Below are change in volume per atom and distance to the site's neighbours of 15 lead-doped crystals. All values were calculated with PBE in the unnamed code.

```
crystal      crystal structure                                                             defect  change in volume (%)  mean distance to neighbours (Å)
GaInCu2Te4                 I-4                                         Pb-doped, cell of 32 atoms                  2.54                           3.0215
Al2Ga3SbAs4                R3m                                         Pb-doped, cell of 30 atoms                  2.81                           2.7839
Al4NiCuPt2                Amm2                                         Pb-doped, cell of 32 atoms                  4.50                           2.9723
AlIn                    P4/mmm                                         Pb-doped, cell of 32 atoms                  1.08                           3.2423
AlGa3O6                     Cm                                         Pb-doped, cell of 30 atoms                  5.09                           2.1712
Li2TaNbO6                   R3                                         Pb-doped, cell of 40 atoms                  5.55                           2.5284
ZrHfCN                     R3m                                         Pb-doped, cell of 28 atoms                  3.06                           2.5091
ScB3O6                      C2                                         Pb-doped, cell of 40 atoms                  4.00                           2.3760
SnTe                 rock salt                                         Pb-doped, cell of 32 atoms                  0.50                           3.2473
MnAl2O4                 spinel                                         Pb-doped, cell of 28 atoms                  5.83                           2.3046
HfTiN2                    Pmmn                                         Pb-doped, cell of 32 atoms                  4.53                           2.4169
In5As3P2                  Imm2                                         Pb-doped, cell of 30 atoms                  1.54                           2.7828
TlI                     I4/mmm  Pb-doped, +1% biaxial strain in the (001) plane, cell of 32 atoms                 −0.41                           3.3571
HfTi5N6                   C2/m                                         Pb-doped, cell of 36 atoms                  4.19                           2.3652
Li2ZnSeO                P4/mmm                                         Pb-doped, cell of 40 atoms                  7.43                           2.4344
```

Pb-doped TlI has the largest distance to the site's neighbours in the table, 3.3571 Å, and Pb-doped AlGa3O6 the smallest, 2.1712 Å. The change in volume per atom and the distance to the site's neighbours tend to move in opposite directions: a larger change in volume per atom mostly comes with a smaller distance to the site's neighbours. Compare Pb-doped Li2TaNbO6 and Pb-doped ScB3O6: the change in volume per atom is larger for Pb-doped Li2TaNbO6 (5.55 %, against 4.00 %), but the distance to the site's neighbours is larger (2.5284 Å, against 2.3760 Å). Among the 5 crystals that contain oxygen, the mean distance to the site's neighbours is 2.3629 Å. Among the others it is 2.8698 Å.